For 11 crystals that contain gallium, the band gaps given below were calculated at the r2SCAN+rVV10 level using VASP 6.6.1. The crystal structures had been relaxed beforehand with PBEsol. The mean atomic mass requires no calculation beyond the formula and is given for reference.

```
crystal,structure,mean atomic mass (u),band gap (eV)
Ga2IrRu,Heusler,108.18,0.0
GaB3Sb2N2,P3m1,46.71,0.0
GaIn3AsN3,Amm2,66.39,0.0
V4GaS8,F-43m,40.77,0.0
BaAl2Ga2,C2/m,66.15,0.0
Ga3InAs4,Cc,77.96,0.5
LiGaTe2,P-4m2,82.97,1.0
Al2GaIn3As3P3,Cm,65.49,1.5
Ga2Se3,P6_122,75.27,1.6
Al4Ga3As5P2,Cm,53.83,1.7
AlGaIn2O6,P-6m2,42.23,2.5
```

For these crystals, mean atomic mass and band gap vary largely independently of one another. With mean atomic mass values of 66.39 u and 65.49 u, GaIn3AsN3 and Al2GaIn3As3P3 are close in this respect. Their band gap, however, is 0.0 eV and 1.5 eV respectively. Of the crystals listed, 4 contain aluminium. Their mean band gap is 1.4 eV, while that of the others is 0.4 eV.

The calculations say nothing about whether each of these crystals can be produced. A number of them exist on paper only.